Calculated values of volume per atom, formation energy, density of states near the Fermi level and density are reported here for 11 crystals that contain antimony. All calculations used r2SCAN as implemented in the unnamed code.

| crystal | volume per atom (Å³) | formation energy (eV/atom) | DOS within 0.2 eV of the Fermi level (states/eV per atom) | density (g/cm³) |
|---|---|---|---|---|
| GaSb (rock salt) | 23.66 | 0.0642 | 0.5 | 6.7 |
| LiMgSb (P4/nmm) | 21.53 | -0.5991 | 0.1 | 3.9 |
| InAgAu2Sb (P3m1) | 22.54 | -0.0461 | 0.4 | 10.9 |
| Ga2In2Sb3N (R3m) | 27.56 | 0.1481 | 0.2 | 5.6 |
| InSbSe4 (Cmmm) | 27.97 | -0.1492 | 0.4 | 5.5 |
| Ga3InSb2P2 (R3m) | 25.83 | -0.2958 | 0.0 | 5.1 |
| InNi4Sn2Sb (I4/mmm) | 17.71 | 0.1573 | 0.6 | 8.3 |
| MnNiSb (half-Heusler) | 17.02 | -0.3878 | 0.3 | 7.7 |
| CrWSbO (P4/nmm) | 19.39 | -0.6819 | 0.4 | 8.0 |
| GaInSbAs (P3m1) | 28.73 | -0.2904 | 0.1 | 5.5 |
| LiGaSb (P6_3/mmc) | 20.69 | -0.2576 | 0.2 | 5.3 |

The data show a tendency for density of states near the Fermi level to increase with density: entries with a higher density mostly have a higher density of states near the Fermi level. Compared with GaSb, InAgAu2Sb has a higher density (10.9 g/cm³ against 6.7 g/cm³) but a lower density of states near the Fermi level (0.4 states/eV per atom against 0.5 states/eV per atom), contrary to the tendency.

InNi4Sn2Sb has the highest density of states near the Fermi level, at 0.6 states/eV per atom. Ga3InSb2P2 has the lowest, at 0.0 states/eV per atom. The 5 crystals that contain gallium have a mean density of states near the Fermi level of 0.2 states/eV per atom. For the others the mean is 0.4 states/eV per atom.